### Calculated mean nearest-neighbour distance and formation energy of crystals of space group C222 that contain germanium

This table collects the mean nearest-neighbour distance and formation energy of 13 crystals of space group C222 that contain germanium. The values come from PBEsol calculations carried out in VASP.

| crystal | mean nearest-neighbour distance (Å) | formation energy (eV/atom) |
|---|---|---|
| Zr2HfGeO8 | 1.977 | -3.0594 |
| Ti2GeO6 | 1.770 | -2.5896 |
| ZrTiGe2O8 | 1.919 | -2.4839 |
| ZrGe2O6 | 1.763 | -2.1799 |
| TiGe2O6 | 1.747 | -2.1216 |
| TiTaSi3Ge | 2.556 | -0.5544 |
| Ti2SiGe3 | 2.577 | -0.5437 |
| Ti2TaVSi4Ge4 | 2.545 | -0.4847 |
| Ba2Si3Ge | 2.681 | -0.4216 |
| Ti2WGe6 | 2.626 | -0.3668 |
| InPd2Ge | 2.605 | -0.2456 |
| Ge2BiSb3S8 | 2.672 | -0.2143 |
| AuPtGe8 | 2.598 | -0.0405 |

At the two ends of the range in formation energy stand AuPtGe8, with -0.0405 eV/atom, and Zr2HfGeO8, with -3.0594 eV/atom. A larger mean nearest-neighbour distance generally goes with a higher formation energy. An exception is Zr2HfGeO8. With a larger mean nearest-neighbour distance than TiGe2O6 (1.977 Å and 1.747 Å), it has the lower formation energy (-3.0594 eV/atom and -2.1216 eV/atom). Dividing the table by whether the crystals contain oxygen gives 5 crystals with a mean formation energy of -2.4869 eV/atom and a remainder with a mean of -0.3589 eV/atom.